### A table of bulk modulus and effective electron mass for crystals that contain indium

We calculated the bulk modulus and effective electron mass of 11 crystals that contain indium with r2SCAN+D3(BJ)-ATM. The calculations used the unnamed code. The table gives the results.

```
crystal      structure  bulk modulus (GPa)  electron mass (mₑ)
AlInO3             R3c               193.6                0.32
Ga3InTe2Se2       P3m1                25.5                0.13
Sc4InN5           I4/m               211.0                0.53
In4SbP3          P-43m                62.4                0.04
YScInN3           Imm2               187.5                0.42
In4TeSeS2         P3m1                26.0                0.14
In2SeS          Pmn2_1                29.8                0.29
Ga3InTeSe3        P3m1                26.8                0.14
InSe          P6_3/mmc                25.9                0.12
ScInO3             R3c               185.1                0.41
ScInN2            P3m1               144.5                0.22
```

Crystals with a higher bulk modulus tend to have a larger effective electron mass. In4SbP3 and In4TeSeS2 go against this trend. The bulk modulus of In4SbP3 is higher (62.4 GPa against 26.0 GPa). Yet its effective electron mass is smaller: 0.04 mₑ against 0.14 mₑ. Sc4InN5 has the highest bulk modulus, 211.0 GPa. Ga3InTe2Se2 has the lowest bulk modulus, 25.5 GPa. The 5 crystals that contain selenium have a mean bulk modulus of 26.8 GPa. The others have a mean of 164.0 GPa.